The band gap and surface energy of films with (010) faces that contain selenium

Using VASP and the PBE method, we computed the band gap and surface energy for 11 films with (010) faces that contain selenium, and the table gathers them in one place.

\begin{tabular}{lrrrr}
\hline
crystal & crystal structure & film & band gap (eV) & surface energy (J/m²) \\
\hline
Sn2Sb2Se5(010) & Cm & 5.9 Å & 1.15 & 0.05 \\
LiSbSe2(010) & Cm & 5.7 Å & 0.78 & 0.09 \\
AlAgSeS(010) & Cc & 4.2 Å & 2.71 & 0.27 \\
Cd4SeS3(010) & Cm & 8.5 Å & 1.76 & 0.28 \\
InSe(010) & Pnnm & 11.1 Å & 0.00 & 0.53 \\
Rb2Pd3Se4(010) & Fddd & 11.3 Å & 0.00 & 0.64 \\
LaSeBr(010) & Pnma & 6.8 Å & 1.69 & 0.14 \\
Cd3TeSeS(010) & Imm2 & 11.1 Å & 1.05 & 0.24 \\
BaAg2SnSe4(010) & I222 & 7.7 Å & 1.55 & 0.14 \\
Sb4Te5Se(010) & Cm & 4.2 Å & 1.49 & 0.13 \\
Mg4Te3Se(010) & Cm & 9.0 Å & 2.54 & 0.29 \\
\hline
\end{tabular}

Of all the crystals in the table, Rb2Pd3Se4(010) has the highest surface energy, at 0.64 J/m², and Sn2Sb2Se5(010) has the lowest, at 0.05 J/m². In this table, the surface energy and the band gap show no clear relation to each other. Of the crystals in the table, 3 contain antimony. Their mean surface energy is 0.09 J/m², against 0.32 J/m² for the others.